**The densities of states near the Fermi level of crystals that contain thallium**

Calculations with VASP at the r2SCAN level furnish the densities of states near the Fermi level of the 16 crystals that contain thallium collected in the following table. The geometries used here are those obtained from an earlier relaxation with PBE. The mean atomic mass requires no calculation, being determined by the composition.

| crystal | structure | mean atomic mass (u) | DOS within 0.2 eV of the Fermi level (states/eV per atom) |
|---|---|---|---|
| InTl | R-3m | 160 | 0.46 |
| TlPt5As | P4/mmm | 179 | 0.18 |
| AlTl3 | P4/mmm | 160 | 0.42 |
| CsTlBr3 | cubic perovskite | 115 | 0.23 |
| YbTlSeS | R3m | 122 | 0.63 |
| CsTlI3 | cubic perovskite | 144 | 0.28 |
| Zr2Al3Tl3 | P-4m2 | 110 | 0.48 |
| K2TlAuI6 | P4/mmm | 124 | 0.32 |
| Cs2TlNiF6 | Fm-3m | 64 | 0.22 |
| TlCu2S2 | I4/mmm | 79 | 0.59 |
| TlCdAg2 | Pmm2 | 133 | 0.29 |
| CsTlF3 | cubic perovskite | 79 | 0.19 |
| TlBi2 | P6/mmm | 207 | 0.47 |
| VTl2CS | P-6m2 | 101 | 0.12 |
| CsTlCl3 | cubic perovskite | 89 | 0.20 |
| NbTlSn2 | P6_3mc | 134 | 0.51 |

At 0.63 states/eV per atom, the density of states near the Fermi level of YbTlSeS is the highest in the table, whereas that of VTl2CS, at 0.12 states/eV per atom, is the lowest. Knowing the mean atomic mass of a crystal in this set would tell one little about its density of states near the Fermi level. The 5 crystals that contain caesium have a mean density of states near the Fermi level of 0.22 states/eV per atom, the remainder one of 0.41 states/eV per atom.

Not all of these crystals need be obtainable in practice, and calculations of this sort cannot settle the matter. Some exist only on paper.